For 6 crystals of space group C222_1, we calculated the mean nearest-neighbour distance, maximum zone-centre phonon frequency without LO shift and formation energy with PET-OMat-S in UPET 0.3.1, and the results are listed in the table.

| crystal | mean nearest-neighbour distance (Å) | max. phonon at Γ, no LO shift (cm⁻¹) | formation energy (eV/atom) |
|---|---|---|---|
| ScGaSb2 | 2.8492 | 228 | -0.4318 |
| Si3GeC2 | 2.0043 | 710 | 0.1587 |
| K4ZnSb2 | 3.1324 | 282 | -0.4286 |
| NaLiGa2Se4 | 2.4940 | 305 | -0.8467 |
| YGaSb2 | 2.8994 | 219 | -0.5937 |
| NaLiIn2Se4 | 2.6311 | 308 | -0.8223 |

Compare mean nearest-neighbour distance and maximum zone-centre phonon frequency without LO shift and you find that the larger the mean nearest-neighbour distance, the lower the maximum zone-centre phonon frequency without LO shift, in most but not all cases. A counterexample is K4ZnSb2, which has a larger mean nearest-neighbour distance than ScGaSb2 (3.1324 Å against 2.8492 Å) and still a maximum zone-centre phonon frequency without LO shift that is higher (282 cm⁻¹ against 228 cm⁻¹).